**Crystals that contain bismuth and their band gaps**

The table holds calculated band gaps. It covers 9 crystals that contain bismuth. The calculations used LDA in GPAW 26.7.0. The crystal structures were relaxed beforehand with a different method, r2SCAN+rVV10. The mean atomic mass is taken directly from the formula.

```
crystal,band gap (eV),mean atomic mass (u)
InGe2BiS5 (P3m1),0.00,69.9
Ga3GeBiTe7 (P3m1),0.00,115.3
In3Ge2BiTe8 (Pm),0.00,122.8
GeBiSb3Te7 (P3m1),0.28,128.3
GeBiSbTe4 (C2/m),0.42,130.5
SnBiBr (P3m1),0.00,135.9
GeBi4Te6S (P-3m1),0.39,142.2
GeSnBi4Te8 (C2/m),0.53,146.3
Pb4Bi4Te5Se5 (Pm),0.52,149.9
```

As a rule, the band gap is larger where the mean atomic mass is higher. The rule is not strict. An exception: SnBiBr has a higher mean atomic mass than GeBiSb3Te7 (135.9 u against 128.3 u). Its band gap is smaller all the same (0.00 eV against 0.28 eV).